### Crystals that contain lead: net spin moments per atom

The net spin moments per atom of 9 crystals that contain lead were calculated with GPAW 26.7.0 at the LDA level and are collected in the table. Before the calculations, the structures were relaxed using PBE. Note on the columns: the mean atomic mass is taken from the formula, not calculated.

```
crystal	net moment per atom (μB)	mean atomic mass (u)
FePb (P2_13)	1.2	131.52
Zn2FeRu3Pb2 (I4mm)	0.4	113.03
MnPbSe2 (I4_1/amd)	0.0	105.02
Ti3Pb3S2O2 (C2)	0.0	86.13
Co4GePb (P-6m2)	0.5	85.93
CeTaPb2O6 (R3)	0.1	83.15
CoRePb2O6 (I4/m)	0.3	75.55
Mn6GePbC2 (P4/mmm)	0.7	63.35
RuPbO4 (Cmmm)	0.0	62.04
```

Averaged over the 4 crystals that contain oxygen, the net spin moment per atom is 0.1 μB. For the others it is 0.6 μB. Knowing the net spin moment per atom of a crystal here says little about its mean atomic mass.